### Crystals of three elements: formation energy and longitudinal speed of sound

The numbers below are calculated, not measured. They give formation energy and longitudinal speed of sound for 10 crystals of three elements, from PET-MAD-S 1.6 runs in UPET 0.3.1.

| crystal | structure | formation energy (eV/atom) | longitudinal speed of sound (km/s) |
|---|---|---|---|
| Rb2PtI6 | Fm-3m | -1.08 | 1.930 |
| GaAlAs2 | Pmn2_1 | -0.53 | 5.192 |
| Al4SbAs3 | P3m1 | -0.49 | 5.365 |
| TiNbSi2 | Pmmm | -0.43 | 6.325 |
| Al3Sb2As | Imm2 | -0.36 | 4.901 |
| Ta2Si3Ge | P4mm | -0.29 | 5.769 |
| AgInTe2 | R-3m | -0.28 | 3.281 |
| Ta2Al5Cu | P4/mmm | -0.26 | 6.132 |
| TaVSi2 | Pmmm | -0.21 | 5.686 |
| HgSnN2 | R3m | 0.65 | 4.044 |

I see no clear link between longitudinal speed of sound and formation energy in this table.